The table holds calculated density and band gap for 10 crystals of four elements. All runs used PBE in VASP.

```
crystal     structure  density (g/cm³)  band gap (eV)
MnFe4CoNi2     P4/mmm            8.142           0.00
In5AsP3N           P1            5.106           0.00
HfPt2SnS8        C2/m            5.857           0.59
MgCd2SeS2        Imm2            4.133           1.36
Zr2HfGeS8       P-4m2            4.606           0.00
Al5Sb2As2P       Imm2            3.653           0.64
Cu2AuAsTe4      P-42m            6.558           0.00
GaGeBiSe4       I-4m2            6.216           0.00
AlGa2SbP2       I-4m2            4.106           0.44
Mg2SiGeO6          Cc            3.472           3.45
```

Where the density is higher, the band gap is usually smaller. HfPt2SnS8 and Zr2HfGeS8 do not fit the tendency. With 5.857 g/cm³ against 4.606 g/cm³, HfPt2SnS8 has the higher density, while its band gap of 0.59 eV is larger than the 0.00 eV of Zr2HfGeS8.